## Band gap, mean nearest-neighbour distance and density across crystals that contain fluorine

The table lists the band gap, mean nearest-neighbour distance and density of 8 crystals that contain fluorine, calculated with PBEsol in SIESTA 5.4.2. The formula alone fixes the mean atomic mass, so it is not a calculated result.

```
crystal           structure  band gap (eV)  mean nearest-neighbour distance (Å)  density (g/cm³)  mean atomic mass (u)
Sc2BrNF2              P-6m2           1.63                                 2.23              4.2                    37
VOF                    R-3m           0.77                                 2.06              5.0                    29
CsRbBi2F8              P2/m           4.42                                 2.42              5.8                    66
KMnF3      cubic perovskite           2.49                                 2.25              3.5                    30
CuGePF               P4/mmm           0.00                                 2.24              5.3                    47
Y2BrNF2               P-6m2           2.42                                 2.38              4.9                    52
LaOF                   R-3m           4.27                                 2.45              6.1                    58
KCoF3                P4/mmm           0.00                                 2.18              3.9                    31
```

Crystals with a larger band gap mostly have a larger mean nearest-neighbour distance as well. Compare VOF with CuGePF: VOF has the larger band gap (0.77 eV versus 0.00 eV) but the smaller mean nearest-neighbour distance (2.06 Å versus 2.24 Å).